**Crystals that contain scandium compared by bulk modulus, formation energy and Young's modulus**

Calculations with PET-OMAD-S in UPET provided the bulk modulus, formation energy and Young's modulus of 14 crystals that contain scandium, which are summarized in the table below. The mean atomic mass listed in the table is not a calculated result. It follows directly from the chemical formula.

| crystal | structure | bulk modulus (GPa) | mean atomic mass (u) | formation energy (eV/atom) | Young's modulus (GPa) |
|---|---|---|---|---|---|
| Sc4Te3Se3 | C2 | 32 | 80.0 | -1.314 | 41.34 |
| MgScAg2 | Heusler | 76 | 71.3 | -0.295 | 79.20 |
| ScZn2 | I4/mmm | 79 | 58.6 | -0.277 | 109.96 |
| ScCuAs2 | P4/nmm | 99 | 64.6 | -0.759 | 137.30 |
| Y3ScPt4Sb4 | P-43m | 105 | 131.6 | -1.216 | 132.41 |
| ScTi6Ta | P-6m2 | 110 | 64.1 | 0.059 | 97.57 |
| ScTaAl2As2 | F222 | 116 | 71.6 | -0.461 | 183.01 |
| Sc3Ta3AlGaN2 | Amm2 | 139 | 80.2 | -0.914 | 184.74 |
| Sc3Ta3Ga2N2 | Amm2 | 144 | 84.5 | -0.967 | 194.57 |
| Y2ScInN4 | R-3m | 168 | 49.2 | -1.402 | 253.24 |
| Sc3Al3Ga2N8 | Cmm2 | 169 | 29.2 | -1.300 | 177.67 |
| ScInN2 | C2 | 179 | 46.9 | -0.920 | 263.41 |
| ScAl3Ga2N6 | P3m1 | 180 | 29.1 | -1.204 | 213.88 |
| Sc5Al2N7 | C2/m | 211 | 26.9 | -1.823 | 375.26 |

The bulk modulus ranges from 32 GPa for Sc4Te3Se3 to 211 GPa for Sc5Al2N7. There is a general tendency for the Young's modulus to be higher in crystals whose bulk modulus is higher. Against this trend, ScTi6Ta has a higher bulk modulus than ScCuAs2 (110 GPa versus 99 GPa), and still the Young's modulus of ScTi6Ta is lower: 97.57 GPa against 137.30 GPa. A further exception appears for Sc3Al3Ga2N8 and Sc3Ta3AlGaN2. Here Sc3Al3Ga2N8 has a higher bulk modulus, 169 GPa compared with 139 GPa, but a Young's modulus that is lower, 177.67 GPa compared with 184.74 GPa. The 7 crystals that contain nitrogen have a mean bulk modulus of 170 GPa, the others one of 88 GPa.